## Screening of point defects in crystals that contain silicon by defect formation energy, density of states near the Fermi level and maximum shift of a host atom

The table below lists the defect formation energy, density of states near the Fermi level and maximum shift of a host atom of 12 point defects in crystals that contain silicon, all calculated with PBEsol in GPAW.

| crystal | crystal structure | defect | defect formation energy (eV) | DOS within 0.4 eV of the Fermi level (states/eV per atom) | max. shift of a host atom (Å) |
|---|---|---|---|---|---|
| TaSi4C5 | P3m1 | Si-on-Ta antisite, cell of 40 atoms | -0.521 | 0.1 | 0.21 |
| FeSiAs | half-Heusler | As-on-Si antisite, cell of 24 atoms | 0.308 | 0.6 | 0.05 |
| Ti3NbSi2C2 | Pmm2 | Si-on-Nb antisite, cell of 32 atoms | 0.310 | 0.6 | 0.28 |
| Si3GeC2 | C222 | C vacancy (site 2 of 3), cell of 23 atoms | 0.397 | 0.1 | 0.37 |
| Ta2W2Si5Ge3 | Pm | Ge-on-Si antisite (site 4 of 5), cell of 24 atoms | 0.451 | 0.3 | 0.03 |
| WMoSi2Ge2 | P4mm | Ge-on-Si antisite (next to 5 Ge, 4 Mo and 1 W), cell of 24 atoms | 0.502 | 0.2 | 0.02 |
| WSiC2 | P6_3mc | Si-on-C antisite (4-fold site), cell of 32 atoms | 1.132 | 0.4 | 0.74 |
| Si5GeC4 | Cm | C vacancy (site 4 of 4), cell of 29 atoms | 1.201 | 0.1 | 1.26 |
| WSi2 | I4/mmm | Si vacancy, −3.6% biaxial strain in the (001) plane, cell of 26 atoms | 1.348 | 0.3 | 0.14 |
| TiTaSiGe | Pmm2 | Si vacancy (8-fold site), cell of 31 atoms | 2.308 | 0.6 | 0.16 |
| NbSiP | P4/nmm | P vacancy, cell of 23 atoms | 2.812 | 0.3 | 0.10 |
| MoSiGe | Pnma | Ge-on-Mo antisite, cell of 24 atoms | 4.494 | 0.3 | 0.20 |

The density of states near the Fermi level does not follow the defect formation energy in any obvious way here. At the top of the range, the defect formation energy of the Ge-on-Mo antisite in MoSiGe is highest, at 4.494 eV. At the bottom sits the Si-on-Ta antisite in TaSi4C5, with -0.521 eV. For the 5 entries that contain carbon, the mean defect formation energy comes to 0.504 eV, while the remaining crystals average 1.746 eV.

All defects here are neutral. Their energies are for atoms exchanged with the pure elements.